The table below lists the minimum direct gap, formation energy and mean nearest-neighbour distance of 10 crystals of space group P4/mmm. All values were calculated with r2SCAN+rVV10 in the unnamed code.

\begin{tabular}{lrrr}
\hline
crystal & minimum direct gap (eV) & formation energy (eV/atom) & mean nearest-neighbour distance (Å) \\
\hline
BaHf2PbO6 & 4.048 & -3.2520 & 2.24 \\
BaZr2PbO6 & 3.922 & -3.1910 & 2.25 \\
Ca2ZrTiO6 & 3.005 & -3.4258 & 2.12 \\
HfSnPb2O6 & 2.968 & -2.2097 & 2.20 \\
ZrHfPb2O6 & 2.850 & -2.7447 & 2.23 \\
Ba2InSbO6 & 1.800 & -2.4259 & 2.18 \\
Ba2NbInO6 & 1.787 & -2.9148 & 2.18 \\
K2SnPbCl6 & 1.352 & -1.6100 & 2.98 \\
K2SnPbBr6 & 1.004 & -1.4380 & 3.13 \\
K2NiCl4 & 0.974 & -1.6719 & 2.47 \\
\hline
\end{tabular}

At the upper end of the formation energy values is K2SnPbBr6, with -1.4380 eV/atom. At the lower end is Ca2ZrTiO6, with -3.4258 eV/atom. The formation energy and the minimum direct gap mostly move in opposite directions. A crystal with a higher formation energy usually has a smaller minimum direct gap. Compare HfSnPb2O6 and Ba2NbInO6: the formation energy is higher for HfSnPb2O6 (-2.2097 eV/atom as opposed to -2.9148 eV/atom), yet the minimum direct gap of HfSnPb2O6 is larger, at 2.968 eV against 1.787 eV. The mean formation energy is -1.5733 eV/atom for the 3 crystals that contain potassium, and -2.8806 eV/atom for all the others.